Calculated mean nearest-neighbour distance, shear modulus, bulk modulus and elastic constant C11 of crystals that contain caesium

The table below lists the mean nearest-neighbour distance, shear modulus, bulk modulus and elastic constant C11 of 12 crystals that contain caesium, calculated with PBE in Quantum ESPRESSO.

```
crystal                     mean nearest-neighbour distance (Å)  shear modulus (GPa)  bulk modulus (GPa)  C11 (GPa)
CsRbSnI6 (F-43m)                                           3.20                    3                 7.5       10.5
CsRbSnBr6 (F-43m)                                          2.94                    4                 8.3       12.6
Cs2NaInF6 (Fm-3m)                                          2.37                   17                32.5       50.7
CsPbF3 (cubic perovskite)                                  2.65                   17                39.3       80.6
CsCaF3 (cubic perovskite)                                  2.48                   27                47.2       91.5
CsTlBr2 (P-3m1)                                            3.49                    5                12.9       17.4
Cs5ICl4 (P4/mmm)                                           3.57                    4                 9.3       16.1
CsSrF3 (cubic perovskite)                                  2.61                   20                39.1       82.9
CsHgCl3 (cubic perovskite)                                 2.92                   10                28.5       44.0
CsPbBr3 (cubic perovskite)                                 3.25                    8                18.6       43.0
CsMnF3 (cubic perovskite)                                  2.37                   27                59.3       89.5
CsRbHfCl6 (F-43m)                                          2.75                    5                 9.1       14.2
```

Sorting the table by shear modulus shows the mean nearest-neighbour distance generally decreasing, with some exceptions. For CsTlBr2 and CsRbSnI6 the pattern is reversed: CsTlBr2 has the higher shear modulus (5 GPa vs 3 GPa) but the larger mean nearest-neighbour distance (3.49 Å vs 3.20 Å).